Volume per atom, formation energy and density of states near the Fermi level of crystals that contain niobium

Below are 17 crystals that contain niobium. Their volume per atom, formation energy and density of states near the Fermi level come from calculations with AM05 in SIESTA.

```json
[
  {"crystal": "Ti2NbN3 (Immm)", "volume per atom (Å³)": 9.7, "formation energy (eV/atom)": -1.8396, "DOS within 0.2 eV of the Fermi level (states/eV per atom)": 0.40},
  {"crystal": "TiNbMo2N4 (Pmmm)", "volume per atom (Å³)": 9.9, "formation energy (eV/atom)": -1.0202, "DOS within 0.2 eV of the Fermi level (states/eV per atom)": 0.59},
  {"crystal": "TaNb2CN2 (Cm)", "volume per atom (Å³)": 10.8, "formation energy (eV/atom)": -1.0884, "DOS within 0.2 eV of the Fermi level (states/eV per atom)": 0.43},
  {"crystal": "NbC (rock salt)", "volume per atom (Å³)": 11.0, "formation energy (eV/atom)": -0.6522, "DOS within 0.2 eV of the Fermi level (states/eV per atom)": 0.36},
  {"crystal": "HfNbC2 (I4_1/amd)", "volume per atom (Å³)": 11.6, "formation energy (eV/atom)": -0.8546, "DOS within 0.2 eV of the Fermi level (states/eV per atom)": 0.27},
  {"crystal": "TiNbCu6 (Pmm2)", "volume per atom (Å³)": 12.5, "formation energy (eV/atom)": -0.0183, "DOS within 0.2 eV of the Fermi level (states/eV per atom)": 0.49},
  {"crystal": "TiNb2NiCu6 (P4mm)", "volume per atom (Å³)": 13.0, "formation energy (eV/atom)": 0.0230, "DOS within 0.2 eV of the Fermi level (states/eV per atom)": 0.82},
  {"crystal": "KLaNb2O6 (P4/mmm)", "volume per atom (Å³)": 13.0, "formation energy (eV/atom)": -2.8098, "DOS within 0.2 eV of the Fermi level (states/eV per atom)": 0.28},
  {"crystal": "TiNb2Cu6Pt (P4mm)", "volume per atom (Å³)": 13.4, "formation energy (eV/atom)": -0.0633, "DOS within 0.2 eV of the Fermi level (states/eV per atom)": 0.78},
  {"crystal": "Sr2ZrNbO6 (P4/mmm)", "volume per atom (Å³)": 13.6, "formation energy (eV/atom)": -3.1552, "DOS within 0.2 eV of the Fermi level (states/eV per atom)": 0.20},
  {"crystal": "BaNbO3 (cubic perovskite)", "volume per atom (Å³)": 13.6, "formation energy (eV/atom)": -2.9691, "DOS within 0.2 eV of the Fermi level (states/eV per atom)": 0.24},
  {"crystal": "Sr2NbSnO6 (P4/mmm)", "volume per atom (Å³)": 13.8, "formation energy (eV/atom)": -2.5334, "DOS within 0.2 eV of the Fermi level (states/eV per atom)": 0.41},
  {"crystal": "NbP (WC type)", "volume per atom (Å³)": 15.6, "formation energy (eV/atom)": -1.1012, "DOS within 0.2 eV of the Fermi level (states/eV per atom)": 0.26},
  {"crystal": "NbCrP8 (C2)", "volume per atom (Å³)": 15.8, "formation energy (eV/atom)": -0.3674, "DOS within 0.2 eV of the Fermi level (states/eV per atom)": 0.27},
  {"crystal": "Nb5As4 (I4/m)", "volume per atom (Å³)": 18.3, "formation energy (eV/atom)": -0.6487, "DOS within 0.2 eV of the Fermi level (states/eV per atom)": 0.39},
  {"crystal": "NbP (P6_3/mmc)", "volume per atom (Å³)": 18.9, "formation energy (eV/atom)": -0.5768, "DOS within 0.2 eV of the Fermi level (states/eV per atom)": 0.49},
  {"crystal": "Nb2Se5 (I4/mmm)", "volume per atom (Å³)": 39.3, "formation energy (eV/atom)": -0.2520, "DOS within 0.2 eV of the Fermi level (states/eV per atom)": 0.52}
]
```

The largest volume per atom belongs to Nb2Se5, with 39.3 Å³. The smallest volume per atom belongs to Ti2NbN3, with 9.7 Å³. There is no clear trend between volume per atom and formation energy in this set of crystals.